Density of states near the Fermi level, maximum atomic spin moment and degree of spin polarisation near the Fermi level for a set of crystals that contain oxygen

The table covers 8 crystals that contain oxygen. Their density of states near the Fermi level, maximum atomic spin moment and degree of spin polarisation near the Fermi level were not measured but calculated, using PBE as implemented in FLEUR. The structures used here had first been relaxed with PBEsol. The column of mean atomic mass was derived from the chemical formula alone and was not calculated.

```
crystal,mean atomic mass (u),DOS within 0.2 eV of the Fermi level (states/eV per atom),max. spin moment of an atom (μB),degree of spin polarisation (%)
RuSnPb2O6 (C2/m),73.02,0.4,1.169,97.18
Ba2NbFeO6 (P4/mmm),51.94,0.3,3.318,45.04
Sr2CrAgO4 (P4/mmm),49.89,0.2,2.993,75.41
La2ScFeO6 (P4/mmm),47.46,0.4,2.033,78.81
CoO (P4_2/mmc),37.47,1.1,0.359,63.83
NiO (zinc blende),37.35,0.9,1.436,51.05
FeO (P4_2/mmc),35.92,0.9,1.865,70.69
TiOF (R-3m),27.62,0.7,0.815,98.85
```

The maximum atomic spin moment was largest for Ba2NbFeO6 and smallest for CoO, with values of 3.318 μB and 0.359 μB. In most pairs of crystals, the one with the larger maximum atomic spin moment had the lower density of states near the Fermi level. FeO and RuSnPb2O6 did not fit this. The maximum atomic spin moment of FeO was larger (1.865 μB against 1.169 μB), but its density of states near the Fermi level, 0.9 states/eV per atom, was higher than the 0.4 states/eV per atom of RuSnPb2O6. Of the crystals in the table, 3 contain iron. Their mean maximum atomic spin moment was 2.405 μB, against 1.354 μB for the others.